### Table of density, formation energy and band gap for crystals that contain antimony

This table covers 8 crystals that contain antimony. Its columns hold the density, formation energy and band gap, which we obtain from PBE+D3(BJ) calculations in CP2K. We obtain the mean atomic mass from the formula alone, not from the calculations.

| crystal | structure | density (g/cm³) | formation energy (eV/atom) | mean atomic mass (u) | band gap (eV) |
|---|---|---|---|---|---|
| KNa2SbBr6 | P4/m | 3.16 | -1.28 | 68.6 | 0.638 |
| GaSbAsN | Pmm2 | 5.93 | 0.24 | 70.1 | 0.000 |
| Al3In2SbAs4 | Cm | 4.66 | -0.25 | 73.2 | 0.179 |
| BaMg2Sb2 | P-3m1 | 4.43 | -0.74 | 85.9 | 0.942 |
| Al2In2Sb3As | Amm2 | 4.94 | -0.10 | 90.5 | 0.000 |
| InBSb2 | P-4m2 | 5.92 | 0.42 | 92.3 | 0.000 |
| Sb4Te4SeS | Pm | 6.26 | -0.16 | 110.8 | 0.277 |
| Bi5SbSe6 | P3m1 | 7.82 | -0.30 | 136.7 | 0.000 |

Crystals with a higher formation energy mostly have a smaller band gap. Compare Sb4Te4SeS and Bi5SbSe6. The formation energy of Sb4Te4SeS is higher, -0.16 eV/atom against -0.30 eV/atom, but its band gap is larger: 0.277 eV against 0.000 eV. Splitting the table, we find a mean band gap of 0.060 eV among the 3 crystals that contain indium and 0.371 eV among the remaining ones. As a rule, PBE+D3(BJ) underestimates band gaps compared with measurement.